For 13 sheets that contain tellurium, we compute the mean nearest-neighbour distance and layer spacing with PET-MAD-S 1.6+D3(BJ), using UPET 0.3.1, and collect the results in the table below.

| crystal | form | mean nearest-neighbour distance (Å) | layer spacing (Å) |
|---|---|---|---|
| W4TeS7 | 2 layers | 2.429 | 6.44 |
| WMoTe2Se2 | 3 layers | 2.610 | 6.77 |
| GaTeCl | 2 layers | 2.327 | 7.26 |
| ThTe2I2 | 2 layers | 3.011 | 7.40 |
| GaInTeSe | 3 layers | 2.633 | 8.42 |
| InSbTe2Se | 3 layers | 2.920 | 9.87 |
| BiSbTeSe2 | turned 180°, Se over Te | 2.892 | 9.96 |
| BiSb3Te3S3 | 2 layers | 2.657 | 9.98 |
| Sb4Te3Se2S | 2 layers | 2.868 | 10.00 |
| ScSbTe3 | parallel, Te over Sb | 2.930 | 10.44 |
| Bi2Te3 | 3 layers | 3.093 | 10.59 |
| BiSbTe2Se | turned 180°, Te over Te | 3.008 | 11.19 |
| GeSnSb4Te8 | 2 layers | 2.969 | 14.17 |

At 3.093 Å, the mean nearest-neighbour distance of Bi2Te3 is the largest mean nearest-neighbour distance in the table. The smallest mean nearest-neighbour distance belongs to GaTeCl, with 2.327 Å. Crystals with a larger layer spacing tend to have a larger mean nearest-neighbour distance as well. The trend breaks for Sb4Te3Se2S and ThTe2I2. Although the layer spacing of Sb4Te3Se2S is larger (10.00 Å, compared with 7.40 Å for ThTe2I2), the mean nearest-neighbour distance of Sb4Te3Se2S is smaller (2.868 Å, compared with 3.011 Å). The layer spacing is almost the same for GaTeCl (7.26 Å) and ThTe2I2 (7.40 Å). Their mean nearest-neighbour distances, 2.327 Å and 3.011 Å, are clearly different.